In this example, 15 selenium vacancies are compared. Their maximum shift of a host atom, defect formation energy and outward shift of the neighbours were calculated with SevenNet-0+D3(BJ), using SevenNet 0.13.0.

| crystal | crystal structure | defect | max. shift of a host atom (Å) | defect formation energy (eV) | mean outward shift of neighbours (Å) |
|---|---|---|---|---|---|
| HfSnSe4 | P-3m1 | Se vacancy (next to 3 Sn), cell of 23 atoms | 0.966 | 1.055 | −0.06 |
| PtSeS | P3m1 | Se vacancy (site 2 of 2), cell of 23 atoms | 0.105 | 1.086 | 0.10 |
| Sb2Te2Se | R3m | Se vacancy, cell of 34 atoms | 0.100 | 1.166 | 0.10 |
| Sb4Se3SI4 | Pm | Se vacancy (site 2 of 3), cell of 23 atoms | 1.115 | 1.225 | −0.34 |
| BiSbSe3 | R3m | Se vacancy (next to 3 Sb), cell of 34 atoms | 0.168 | 1.249 | 0.09 |
| AlHSe2 | Pnma | Se vacancy (3-fold site), cell of 31 atoms | 1.992 | 1.576 | −1.80 |
| Cd3Hg3TeSe5 | P3m1 | Se vacancy (site 3 of 5), cell of 35 atoms | 1.682 | 1.784 | −0.49 |
| Ga2In2Se3S | P3m1 | Se vacancy (site 1 of 3), +1% biaxial strain in the (0001) plane, cell of 31 atoms | 0.171 | 1.846 | −0.17 |
| Ga2SeS | P3m1 | Se vacancy (site 1 of 4), cell of 47 atoms | 0.363 | 2.030 | −0.36 |
| Ga4Se3S | P3m1 | Se vacancy (site 3 of 3), cell of 31 atoms | 0.166 | 2.297 | −0.16 |
| ZnSe | zinc blende | Se vacancy, cell of 31 atoms | 0.598 | 2.450 | −0.60 |
| ZrHfSe4 | P-3m1 | Se vacancy (site 1 of 4), cell of 35 atoms | 0.208 | 2.820 | 0.20 |
| Mo2TeSe3 | P3m1 | Se vacancy (site 3 of 3), −1.5% biaxial strain in the (0001) plane, cell of 23 atoms | 0.055 | 2.901 | −0.02 |
| MgZnSeS | P3m1 | Se vacancy (site 4 of 4), cell of 47 atoms | 1.114 | 3.844 | −0.21 |
| Sc2TeSe2 | – | Se vacancy (6-fold site), sheet, cell of 34 atoms | 0.204 | 4.112 | 0.15 |

A larger maximum shift of a host atom mostly goes with a smaller outward shift of the neighbours in this table, but not in every case. An exception to this tendency is formed by the Se vacancy in ZrHfSe4 and the Se vacancy in Mo2TeSe3. The maximum shift of a host atom of the Se vacancy in ZrHfSe4 is larger (0.208 Å against 0.055 Å), yet its outward shift of the neighbours (0.20 Å) is larger than that of the Se vacancy in Mo2TeSe3 (−0.02 Å). For the Se vacancy in AlHSe2, the maximum shift of a host atom is largest in the table, at 1.992 Å. For the Se vacancy in Mo2TeSe3, it is smallest, at 0.055 Å. Here the defects carry no charge. Atoms are taken from or given to the pure elements when the energies are calculated.